## Distance to the site's neighbours and change in volume per atom in point defects in crystals that contain indium

This entry collects distance to the site's neighbours and change in volume per atom for 7 point defects in crystals that contain indium. None of the values is measured: I calculated all of them in VASP 6.6.1 with PBEsol.

```
crystal,crystal structure,defect,mean distance to neighbours (Å),change in volume (%)
InS,Pnnm,25% Cd,2.7004,-7.86
CuInS2,I-42d,12.5% Si,2.2023,-1.39
InAlN2,P3m1,25% Si,1.9097,-0.24
Li2InNi,F-43m,25% Co,2.6471,-0.01
InN,wurtzite,5.56% Cd,2.2341,0.27
InBO3,R-3c,16.7% N,1.4510,2.26
InSb,I-4m2,"25% Sn, +1% biaxial strain in the (001) plane",2.8946,2.48
```

The largest change in volume per atom in the table belongs to InSb with 25% Sn (2.48 %), the smallest to InS with 25% Cd (-7.86 %). Sorting the crystals by distance to the site's neighbours brings no clear order into their change in volume per atom.